# Band gaps of crystals that contain silicon

I ran HSE06 calculations in VASP 6.6.1 on 7 crystals that contain silicon to get their band gaps. The table gives the results. Before these calculations I relaxed the structures with PBEsol. The column with mean atomic mass is taken from the formula, not from any calculation.

```
crystal	mean atomic mass (u)	band gap (eV)
WSi2 (P6_422)	80	0.481
PdRuSi2 (P2_1)	66	0.000
SiGeN2O (P2_1)	29	5.442
Hf3SiGe2N8 (Pm)	59	3.226
Zr3SiO8 (R-3m)	36	4.224
Si3N4 (Fd-3m)	20	4.750
TiSi3O8 (R3m)	22	5.994
```

TiSi3O8 has the largest band gap in the table, 5.994 eV, and PdRuSi2 the smallest, 0.000 eV. Where the mean atomic mass is higher, the band gap tends to be smaller, with some exceptions. An exception I find is WSi2, whose mean atomic mass (80 u) is higher than that of PdRuSi2 (66 u) while its band gap (0.481 eV) is larger than that of PdRuSi2 (0.000 eV). Mean band gap: 5.220 eV over the 3 crystals that contain oxygen, 2.114 eV over the rest.